### Net spin moments per atom in crystals of three elements

This table gives calculated values of the net spin moments per atom for 15 crystals of three elements. The calculations were carried out with vdW-DF-C09 in SIESTA 5.4.2. The atomic positions and cell shapes were optimized in advance with another method, PBE. Unlike the other columns, the mean atomic mass is not calculated but is fixed by the chemical formula.

| crystal | structure | mean atomic mass (u) | net moment per atom (μB) |
|---|---|---|---|
| Fe5Co4Pd | P4/mmm | 62.1 | 2.1 |
| Fe2Co2Ni | C2/m | 57.6 | 1.8 |
| Fe2Co2N | P4/mmm | 48.7 | 1.6 |
| FeNiIr2 | P4/mmm | 124.7 | 0.8 |
| MnNiF4 | Cmmm | 31.6 | 0.5 |
| VPdSi | P-62m | 61.8 | 0.4 |
| FeHSe2 | Pnnm | 53.7 | 0.3 |
| Rb2RuF6 | P-3m1 | 42.9 | 0.2 |
| HfV2O6 | C222 | 41.8 | 0.2 |
| VNiSi | P-62m | 45.9 | 0.2 |
| LiFeAs | P4/nmm | 45.9 | 0.1 |
| FeRuO3 | R3m | 41.0 | 0.0 |
| FeAgO2 | Cmcm | 48.9 | 0.0 |
| Mn2ZnPd | P4/mmm | 70.4 | 0.0 |
| BiFeO3 | R3m | 62.6 | 0.0 |

Although Fe5Co4Pd and VPdSi are almost equal in mean atomic mass, at 62.1 u and 61.8 u, their net spin moment per atom differs markedly: 2.1 μB against 0.4 μB. In this table, the mean atomic mass and the net spin moment per atom show no clear relation to each other.